# Calculated volume per atom, density and formation energy of crystals that contain hafnium

In this section I turn to 12 crystals that contain hafnium. Their volume per atom, density and formation energy, as listed below, come from calculations with SevenNet-l3i5 that I carried out in SevenNet. The column of mean atomic masses stands apart from the others: its values follow from the composition alone.

```
crystal,volume per atom (Å³),density (g/cm³),formation energy (eV/atom),mean atomic mass (u)
Hf2GeO6 (P-3m1),10.4,9.3,-2.62,58
HfTi3O8 (Immm),11.2,5.6,-3.13,38
HfSn3O8 (Pmmm),11.2,8.2,-1.90,55
Hf3SiGe2N8 (C2/m),11.6,8.4,-0.82,59
HfMoN2 (P-6),11.6,10.8,-1.02,76
Sr2HfTiN4 (C2/m),13.9,6.8,-1.28,57
Hf2MnCo (I4mm),15.7,12.5,-0.35,118
Hf4CN (Cmmm),15.9,12.8,-0.94,123
HfSi2 (Fddd),16.1,8.1,-0.54,78
HfCoAs (half-Heusler),17.7,9.8,-0.36,104
ZrHfW4 (F-43m),18.6,14.9,-0.18,168
Hf2In3Au3 (Amm2),20.2,13.3,-0.23,162
```

Looking down the table, I see that the crystals with a higher formation energy mostly show a higher mean atomic mass too. Consider HfSi2 and Hf4CN. The formation energy is -0.54 eV/atom for HfSi2 and -0.94 eV/atom for Hf4CN, so HfSi2 has the higher formation energy. Its mean atomic mass, however, is lower: 78 u, as against 123 u.